The following table summarizes the mean nearest-neighbour distance, band gap and lattice parameter c of 6 crystals of space group R3 that contain tellurium, as calculated with the unnamed code at the r2SCAN+rVV10 level.

```
crystal     mean nearest-neighbour distance (Å)  band gap (eV)   c (Å)
GaAsP2Te6                                  2.54            0.3  20.934
Cr2SiGeTe6                                 2.55            0.8  20.833
Mo3Te5Se                                   2.58            0.5  20.983
Ti3Te5Se                                   2.66            0.0  19.669
Sn3TeSe5                                   2.73            0.6  19.005
Hf3Te5Se                                   2.78            0.0  20.166
```

- The largest lattice parameter c in the table is found for Mo3Te5Se (20.983 Å), and the smallest for Sn3TeSe5 (19.005 Å).
- In most cases, the lattice parameter c is smaller where the mean nearest-neighbour distance is larger.
- An exception is found for Mo3Te5Se and GaAsP2Te6. The mean nearest-neighbour distance of Mo3Te5Se is larger (2.58 Å against 2.54 Å), yet its lattice parameter c is larger (20.983 Å against 20.934 Å).